The following substitution energy, distance to the site's neighbours and change in volume per atom of 7 aluminium-doped crystals were calculated with UPET 0.3.1 at the PET-OMat-S level.

| crystal | crystal structure | defect | substitution energy (eV) | mean distance to neighbours (Å) | change in volume (%) |
|---|---|---|---|---|---|
| Ru | fcc | Al-doped, cell of 27 atoms | −0.90 | 2.74 | 0.250 |
| Cu | fcc | Al-doped, cell of 27 atoms | −0.75 | 2.57 | 0.854 |
| SiGe7 | P-43m | Al-doped, cell of 64 atoms | 0.20 | 2.48 | 0.044 |
| Si5Ge7 | P3m1 | Al-doped, cell of 36 atoms | 0.24 | 2.48 | 0.649 |
| Sc4Ir7Si6 | Im-3m | Al-doped, cell of 34 atoms | 0.44 | 2.60 | 0.417 |
| ZnBe6Ni | R-3m | Al-doped, cell of 32 atoms | 0.67 | 2.55 | 3.748 |
| RuB2 | Pmmn | Al-doped, cell of 24 atoms | 1.90 | 2.13 | 4.941 |

In general, the substitution energy is higher where the change in volume per atom is larger. Al-doped Cu and Al-doped Sc4Ir7Si6 go against this tendency: Al-doped Cu has the larger change in volume per atom (0.854 % against 0.417 %), yet its substitution energy is lower (−0.75 eV against 0.44 eV). The substitution energy of Al-doped RuB2, 1.90 eV, is the highest substitution energy listed, while that of Al-doped Ru, −0.90 eV, is the lowest substitution energy.

The defects are neutral, and their energies are for atoms exchanged with the pure elements.